# The distance to the site's neighbours and density of states near the Fermi level of point defects in crystals that contain silver

The following table gives the calculated distance to the site's neighbours and density of states near the Fermi level of 14 point defects in crystals that contain silver. The calculations were carried out with PBE in GPAW.

| crystal | crystal structure | defect | mean distance to neighbours (Å) | DOS within 0.4 eV of the Fermi level (states/eV per atom) |
|---|---|---|---|---|
| TaAgS3 | Cmcm | 8.33% P | 2.4953 | 0.182 |
| MgAlAg2 | Heusler | Au-doped, cell of 32 atoms | 2.7974 | 0.241 |
| Ag | C2/m | 12.5% Pt | 2.9070 | 0.263 |
| AlAg | WC type | 12.5% Pd | 2.8403 | 0.266 |
| Ag3Sn | Pmmn | 25% In | 3.0037 | 0.270 |
| CuAg2Sn | Pmm2 | 25% Au | 2.9482 | 0.284 |
| MgAg | CsCl type | In-doped, cell of 32 atoms | 2.9335 | 0.287 |
| AgAu | R-3m | 25% Cd | 2.9530 | 0.294 |
| Al5Cu2Ag5 | P3m1 | 6.67% Pb | 3.2360 | 0.311 |
| Al3Ag | P4/mmm | 8.33% Si, −1% biaxial strain in the (001) plane | 2.8689 | 0.357 |
| CoAgAs4 | R-3m | 6.25% Ge | 2.7873 | 0.474 |
| In6Ni5Ag | Pmmm | 16.7% Cd | 2.7262 | 0.577 |
| AgPt3 | Cu3Au type | Au-doped, cell of 32 atoms | 2.8357 | 0.922 |
| Zr3Ag | P4/mmm | 16.7% Sc, −1% biaxial strain in the (001) plane | 3.1047 | 1.365 |

Of all entries, the density of states near the Fermi level of Zr3Ag with 16.7% Sc is the highest, with 1.365 states/eV per atom. The density of states near the Fermi level of TaAgS3 with 8.33% P is the lowest, with 0.182 states/eV per atom. For these crystals, knowledge of the distance to the site's neighbours gives no clear indication of the density of states near the Fermi level. For AlAg with 12.5% Pd and Au-doped AgPt3 the distance to the site's neighbours is practically the same, 2.8403 Å against 2.8357 Å. The density of states near the Fermi level, however, is 0.266 states/eV per atom in the one case and 0.922 states/eV per atom in the other.